Minimum direct gaps of crystals that contain phosphorus

Here are calculated minimum direct gaps for 12 crystals that contain phosphorus. The calculations were done with GLLB-SC in GPAW. The crystal structures were relaxed with PBE before these calculations. The mean atomic mass column comes from the chemical formula alone.

| crystal | structure | minimum direct gap (eV) | mean atomic mass (u) |
|---|---|---|---|
| GaInAsP | R3m | 0.608 | 73 |
| Ga3As2P | P6_3mc | 1.117 | 65 |
| Tl3PBr6 | Fm-3m | 1.297 | 112 |
| AuSn2PO6 | Pmm2 | 1.545 | 56 |
| AlGa5As3P3 | Pm | 1.734 | 58 |
| Ga6AsP5 | Pmm2 | 2.170 | 54 |
| AlInP2 | P3m1 | 2.423 | 51 |
| AlGa5P6 | Cm | 2.717 | 47 |
| Al2AsP | Cm | 2.904 | 40 |
| Al2GaP3 | Cc | 3.114 | 36 |
| Al2GaP3 | P3m1 | 3.189 | 36 |
| BaNa2MgPNO8 | P3 | 7.871 | 27 |

I see a general tendency for a larger minimum direct gap to go with a lower mean atomic mass. Tl3PBr6 does not fit the trend. Compared with GaInAsP, its minimum direct gap is larger (1.297 eV against 0.608 eV), while its mean atomic mass is higher (112 u against 73 u). Of all entries, BaNa2MgPNO8 has the largest minimum direct gap, at 7.871 eV, and GaInAsP has the smallest, at 0.608 eV.